Using VASP 6.6.1 with PBEsol, we computed the maximum gap near the Fermi level, distance to the site's neighbours and change in volume per atom of 9 point defects in crystals that contain zinc. The table gives the values.

| crystal | crystal structure | defect | max. gap near the Fermi level (eV) | mean distance to neighbours (Å) | change in volume (%) |
|---|---|---|---|---|---|
| MgZnCd2S4 | P3m1 | Fe-doped, cell of 32 atoms | 0.86 | 2.35 | −0.26 |
| Mg2ZnCdTe4 | Cm | Sb-doped, cell of 32 atoms | 1.01 | 2.74 | −0.20 |
| ZnCd7Se8 | P3m1 | Hg-doped, cell of 48 atoms | 0.43 | 2.65 | 0.14 |
| Zn3CdTe2Se2 | Cmm2 | Sb-doped, cell of 32 atoms | 0.96 | 2.89 | 0.52 |
| ZnCd3SeS3 | Ima2 | Au-doped, cell of 32 atoms | 0.57 | 2.48 | 0.64 |
| MgZn4Te5 | R3m | Br-doped, cell of 30 atoms | 1.05 | 2.75 | 0.87 |
| ZnCdTe2 | R3m | Al-doped, −3% biaxial strain in the (0001) plane, cell of 28 atoms | 0.52 | 2.65 | 1.24 |
| MgZnO2 | R3m | Y-doped, cell of 32 atoms | 1.14 | 2.12 | 3.70 |
| Mg3ZnSe4 | R-3m | 25% Br | 0.95 | 2.97 | 6.85 |

We found no clear connection between the maximum gap near the Fermi level and the change in volume per atom of these crystals. For the 5 crystals that contain magnesium, the mean maximum gap near the Fermi level came to 1.00 eV, compared with 0.62 eV for the others.